Calculations with RPBE, carried out in GPAW, give the electron affinity and minimum direct gap of the 6 films that contain carbon listed below. All calculations start from structures relaxed earlier with PBE.

```
crystal,crystal structure,film,electron affinity (eV),minimum direct gap (eV)
Si2GeC(11-20),P3m1,7.0 Å,4.190,0.28
TiSiC2(11-20),P3m1,4.9 Å,3.656,0.52
SiSnC2(11-20),P6_3mc,6.7 Å,4.167,0.73
SiC(110),zinc blende,"9.3 Å, H-capped",2.841,2.10
Li2CO3(001),C2/c,8.7 Å,0.994,5.00
SiCO4(110),C222_1,4.5 Å,1.412,6.81
```

- The minimum direct gap spans from 0.28 eV for Si2GeC(11-20) up to 6.81 eV for SiCO4(110).
- A tendency can be seen for the electron affinity to be smaller in crystals whose minimum direct gap is larger.
- For SiSnC2(11-20) and TiSiC2(11-20) the tendency does not hold. With 0.73 eV, the minimum direct gap of SiSnC2(11-20) is larger than the 0.52 eV of TiSiC2(11-20), yet its electron affinity, 4.167 eV, is larger than 3.656 eV.